The table below lists the calculated work function and density of states near the Fermi level of 6 films that contain hafnium, obtained with rVV10 in VASP 6.6.1. The structures used here come from a prior relaxation with PBE.

| crystal | crystal structure | film | work function (eV) | DOS within 0.2 eV of the Fermi level (states/eV per atom) |
|---|---|---|---|---|
| HfSi(100) | Pnma | 10.4 Å | 3.245 | 0.571 |
| Hf2NiRu(110) | Heusler | 4.5 Å | 4.033 | 0.798 |
| Hf3NbN4(100) | C2/m | 15.5 Å | 4.319 | 0.425 |
| HfN(10-10) | NiAs type | 8.2 Å | 4.115 | 0.355 |
| HfSi2(100) | Fddd | 6.3 Å | 4.019 | 0.571 |
| ScHf3(0001) | P6_3/mmc | 10.1 Å | 4.413 | 1.308 |

At one end of the range sits ScHf3(0001), with a work function of 4.413 eV. At the other end is HfSi(100), with 3.245 eV. Knowing the work function of a crystal here tells us little about its density of states near the Fermi level.